**Crystals that contain gallium: formation energy, bulk modulus and effective electron mass**

Here we list formation energy, bulk modulus and effective electron mass for 16 crystals that contain gallium. The calculations used PBE and were run in VASP.

```
crystal       structure  formation energy (eV/atom)  bulk modulus (GPa)  electron mass (mₑ)
AlGaSe3              Cc                      -0.711                  27                0.19
LiGaAsI             R3m                      -0.678                  30                0.07
AlGa3H12           R-3m                       0.189                  32                0.33
GaCuPCl             R3m                      -0.426                  54                0.17
Al2Ga2SbAs2P         P2                      -0.338                  62                0.07
Ga2InAsP2          Imm2                      -0.316                  65                0.04
ScGaBi2O6            R3                      -1.930                  98                0.62
AlGa2P2N           Imm2                      -0.424                  99                0.10
BaLaGaO4           I4mm                      -2.628                 113                0.65
ScGa2BiO6            R3                      -2.028                 134                0.71
ScGa2N3          P6_3mc                      -0.805                 153                0.21
Al2GaN3            P3m1                      -1.090                 186                0.27
Al2GaInO6            R3                      -2.314                 191                0.28
Sc5GaN6            C2/m                      -1.566                 197                0.29
Al3GaO6              R3                      -2.712                 222                0.37
Al4GaN5            C2/m                      -0.970                 244                0.40
```

Sorting by formation energy roughly reverses the order by bulk modulus. Crystals with a higher formation energy mostly have a lower bulk modulus. One exception is Al4GaN5. It has a higher formation energy than BaLaGaO4 (-0.970 eV/atom against -2.628 eV/atom), but its bulk modulus is higher (244 GPa against 113 GPa). Mean bulk modulus: 176 GPa for the 5 crystals that contain nitrogen, 93 GPa for the others. Among these crystals, the bulk modulus of Al4GaN5 is highest, at 244 GPa. The bulk modulus of AlGaSe3 is lowest, at 27 GPa.